The following table gathers the elastic constant C11, density of states near the Fermi level and formation energy of 6 crystals of space group P-6m2. All values come from calculations with PBEsol, carried out in SIESTA.

| crystal | C11 (GPa) | DOS within 0.2 eV of the Fermi level (states/eV per atom) | formation energy (eV/atom) |
|---|---|---|---|
| TiMoN2 | 608.6 | 0.34 | −1.48 |
| BaPbP | 68.7 | 0.38 | −0.60 |
| Sr2Y2P2C | 92.6 | 0.22 | −0.59 |
| Ga2CO | 237.4 | 0.10 | −0.40 |
| CaPbP | 49.5 | 0.42 | −0.36 |
| In2CO | 164.8 | 0.13 | −0.09 |

The elastic constant C11 is highest for TiMoN2, where it reaches 608.6 GPa, and lowest for CaPbP, where it comes to 49.5 GPa. On the whole, crystals with a higher elastic constant C11 tend to have a lower density of states near the Fermi level, although the trend is not without exceptions. TiMoN2 is one case that doesn't fit. Its elastic constant C11 of 608.6 GPa is higher than the 164.8 GPa of In2CO. Its density of states near the Fermi level of 0.34 states/eV per atom is higher than the 0.13 states/eV per atom of In2CO. For the 3 crystals that contain phosphorus, the mean elastic constant C11 is 70.3 GPa, and for all the others it is 336.9 GPa.